Using VASP and PBE, we calculated the formation energy, volume per atom and net spin moment per atom of 15 crystals of four elements, and the table that follows lists them for each crystal.

```
crystal        structure  formation energy (eV/atom)  volume per atom (Å³)  net moment per atom (μB)
MnAl4Co4Ni11      P4/mmm                       -0.30                  11.3                       0.2
La2MnCoO6            R-3                       -2.48                  11.8                       0.6
CsYV2O6           P4/mmm                       -2.42                  12.0                       0.2
AlGaFe2F10          C2/m                       -2.55                  12.7                       0.6
Sc2Fe3CoSi4         Pma2                       -0.70                  13.1                       0.1
Fe3Ni4Pd2Pt3        Pmm2                       -0.12                  13.3                       1.1
Mn5CoSiAs3        Cmc2_1                       -0.16                  13.4                       1.1
Sc2GaFe12Ge11      P-6m2                       -0.30                  13.7                       0.0
V7GaFe2Au2          Pmmm                       -0.07                  13.8                       0.1
MnIn4Ni8Re3        Pm-3m                        0.18                  14.1                       0.4
Ni3Pd2Si3As6       I-43m                        0.00                  17.7                       0.0
CaMg2GaFe2        P2_1/m                        0.08                  19.3                       0.0
Mn2Pb2AsP           P4mm                       -0.10                  21.1                       0.0
InCoAu2Bi           P3m1                        0.17                  22.4                       0.4
La2MnZn4Pb          Cmcm                       -0.29                  22.5                       0.0
```

If you plot the formation energy against the volume per atom, most points follow a rising trend, so a larger volume per atom usually means a higher formation energy. Contrary to this tendency, La2MnZn4Pb has a larger volume per atom than MnIn4Ni8Re3 (22.5 Å³ against 14.1 Å³), while its formation energy is lower (-0.29 eV/atom against 0.18 eV/atom). Compare also AlGaFe2F10 with MnAl4Co4Ni11. Although AlGaFe2F10 has the larger volume per atom, 12.7 Å³ as opposed to 11.3 Å³, the formation energy of AlGaFe2F10 is lower: -2.55 eV/atom against -0.30 eV/atom for MnAl4Co4Ni11. Of all the crystals here, La2MnZn4Pb has the largest volume per atom (22.5 Å³), while MnAl4Co4Ni11 has the smallest (11.3 Å³).